Lattice parameter c and volume per atom of crystals with the wurtzite structure

This table holds calculated lattice parameter c and volume per atom of 8 crystals with the wurtzite structure. Method: MACE-MPA-0+D3(BJ), program: MACE 0.3.16.

| crystal | c (Å) | volume per atom (Å³) |
|---|---|---|
| CdTe | 7.5885 | 35.14 |
| MgTe | 7.4173 | 33.04 |
| CdSe | 7.0929 | 28.96 |
| AlAs | 6.6057 | 22.90 |
| AlP | 6.3291 | 20.24 |
| ZnS | 6.2363 | 19.53 |
| LiCl | 6.1897 | 20.17 |
| BAs | 5.6069 | 13.75 |

The volume per atom and the lattice parameter c tend to rise together: a larger volume per atom mostly comes with a larger lattice parameter c. LiCl does not fit this trend. Its volume per atom is larger than that of ZnS (20.17 Å³ against 19.53 Å³), yet its lattice parameter c is smaller (6.1897 Å against 6.2363 Å). CdTe has the largest lattice parameter c in the table, 7.5885 Å, and BAs the smallest, 5.6069 Å.